**Table of maximum shift of a host atom and outward shift of the neighbours for nitrogen vacancies**

We calculate the maximum shift of a host atom and outward shift of the neighbours of 11 nitrogen vacancies with MACE-MPA-0, using MACE 0.3.16, and collect the results in the table below.

```
crystal  crystal structure                                                                defect  max. shift of a host atom (Å)  mean outward shift of neighbours (Å)
GaInSbN                R3m                                           N vacancy, cell of 27 atoms                           1.01                                 -1.01
HfSi5N8                I-4                            N vacancy (next to 2 Si), cell of 27 atoms                           0.36                                 -0.05
Ge3N4                I-43d                                           N vacancy, cell of 27 atoms                           0.17                                 -0.05
GaAlN2              Pmc2_1                             N vacancy (site 1 of 2), cell of 31 atoms                           0.16                                 -0.08
RuWN                P4/nmm                                           N vacancy, cell of 23 atoms                           0.12                                  0.01
ZnGeN2                 R3m                   N vacancy (next to 3 Ge and 1 Zn), cell of 27 atoms                           0.11                                 -0.06
TiN              rock salt                                           N vacancy, cell of 31 atoms                           0.08                                  0.08
Zr3CN2              I4/mmm                                           N vacancy, cell of 29 atoms                           0.08                                  0.07
ZrHfN2               P-3m1                            N vacancy (next to 6 Zr), cell of 35 atoms                           0.06                                  0.04
AlN              rock salt  N vacancy, +0.8% biaxial strain in the (111) plane, cell of 31 atoms                           0.04                                  0.04
Ti2N              P4_2/mnm                                           N vacancy, cell of 23 atoms                           0.04                                  0.02
```

The maximum shift of a host atom and the outward shift of the neighbours mostly move in opposite directions: where the maximum shift of a host atom is larger, the outward shift of the neighbours is usually smaller. Compare the N vacancy in TiN and the N vacancy in Ti2N: the maximum shift of a host atom is 0.08 Å for the N vacancy in TiN and 0.04 Å for the N vacancy in Ti2N, while the outward shift of the neighbours is 0.08 Å and 0.02 Å. So the N vacancy in TiN has the larger maximum shift of a host atom but a larger outward shift of the neighbours. The outward shift of the neighbours ranges from -1.01 Å for the N vacancy in GaInSbN up to 0.08 Å for the N vacancy in TiN.